### Calculated minimum direct gaps of crystals of space group I4_1/amd that contain oxygen

For 9 crystals of space group I4_1/amd that contain oxygen, minimum direct gaps were computed at the PBE level using VASP and are summarized in the table. All structures had been relaxed with PBEsol prior to these calculations. The mean atomic mass column is obtained from composition alone, not from the calculations.

| crystal | mean atomic mass (u) | minimum direct gap (eV) |
|---|---|---|
| ScPO4 | 23.32 | 4.968 |
| TiO2 | 26.62 | 2.448 |
| ZnCu2O4 | 36.64 | 0.533 |
| ZrO2 | 41.07 | 4.175 |
| TaAlO4 | 45.32 | 3.980 |
| ZnAg2O4 | 49.30 | 0.722 |
| TaGaO4 | 52.44 | 3.773 |
| HfO2 | 70.16 | 4.716 |
| ZnAu2O4 | 74.76 | 1.415 |

The minimum direct gap of ScPO4, 4.968 eV, is the maximum of the set. The minimum, 0.533 eV, belongs to ZnCu2O4. The data give no consistent trend linking mean atomic mass to minimum direct gap. Mean minimum direct gap: 0.890 eV for the 3 crystals that contain zinc, 4.010 eV for the rest.